# Calculated values of density and volume per atom for crystals of space group P4/mmm

The following table contains calculated density and volume per atom for 6 crystals of space group P4/mmm. The calculations were done with PBE in VASP 6.6.1.

| crystal | density (g/cm³) | volume per atom (Å³) |
|---|---|---|
| BaPbH | 5.08 | 37.61 |
| LuYAs2 | 7.16 | 23.98 |
| W7Si | 17.37 | 15.71 |
| Ti2Al5Ni3 | 4.91 | 13.76 |
| SeO | 6.33 | 12.46 |
| AlNi5 | 7.88 | 11.26 |

In this set, the volume per atom is largest for BaPbH and smallest for AlNi5. I could not identify a clear trend linking the densities to the volumes per atom in this set. I obtain the density as the mean atomic mass (in u) over the volume per atom (in Å³), times 1.6605 to convert to g/cm³.